### Computed minimum direct gaps for crystals of space group Fm-3m that contain chlorine

For 7 crystals of space group Fm-3m that contain chlorine, the table gives the minimum direct gaps as calculated with rSCAN in GPAW 26.7.0. All structures used here had previously been relaxed with PBEsol. Only the mean atomic mass is taken directly from the formula.

| crystal | minimum direct gap (eV) | mean atomic mass (u) |
|---|---|---|
| K2CuSbCl6 | 1.98 | 47.62 |
| K2InAgCl6 | 1.38 | 51.36 |
| Rb2InAgCl6 | 1.39 | 60.63 |
| Cs2GeCl6 | 2.55 | 61.24 |
| Cs2InAgCl6 | 1.41 | 70.12 |
| Cs2ScTlCl6 | 3.60 | 72.79 |
| Cs2HfCl6 | 4.61 | 73.00 |

- Where the minimum direct gap is larger, the mean atomic mass is mostly higher too.
- A counterexample is K2CuSbCl6, whose minimum direct gap of 1.98 eV is larger than the 1.39 eV of Rb2InAgCl6, while its mean atomic mass, 47.62 u, is lower than the 60.63 u found for Rb2InAgCl6.
- No crystal in the table exceeds the minimum direct gap of Cs2HfCl6 (4.61 eV), and none falls below that of K2InAgCl6 (1.38 eV).
- Among the crystals, 3 contain indium. Their mean minimum direct gap is 1.39 eV, that of the others 3.19 eV.
- The minimum direct gap increases at each step of the series K2InAgCl6 1.38 eV, Rb2InAgCl6 1.39 eV, Cs2InAgCl6 1.41 eV, where a single element moves down its group.